We calculated the net spin moment per atom, surface energy and work function of 6 films with (010) faces with PBE, using SIESTA 5.4.2, and the results are listed below.

| crystal | crystal structure | film | net moment per atom (μB) | surface energy (J/m²) | work function (eV) |
|---|---|---|---|---|---|
| TiTaO4(010) | Cmmm | 10.2 Å | 0.133 | 0.54 | 4.1 |
| TiVO4(010) | Pmn2_1 | 7.4 Å | 0.158 | 0.48 | 4.8 |
| Zr2VCoH6(010) | Amm2 | 3.6 Å | 0.190 | 1.49 | 2.8 |
| FeNi(010) | Cmmm | 10.8 Å | 1.721 | 2.56 | 4.2 |
| Fe5Ni(010) | Cmmm | 12.1 Å | 2.366 | 2.75 | 4.4 |
| Fe3Co(010) | Cmmm | 6.0 Å | 2.470 | 2.61 | 4.6 |

The surface energy ranges from 0.48 J/m² for TiVO4(010) up to 2.75 J/m² for Fe5Ni(010). If you compare pairs of crystals, the one with the larger net spin moment per atom mostly also has the higher surface energy. Compare TiVO4(010) with TiTaO4(010): TiVO4(010) has a larger net spin moment per atom (0.158 μB versus 0.133 μB), and still its surface energy of 0.48 J/m² is lower than the 0.54 J/m² of TiTaO4(010).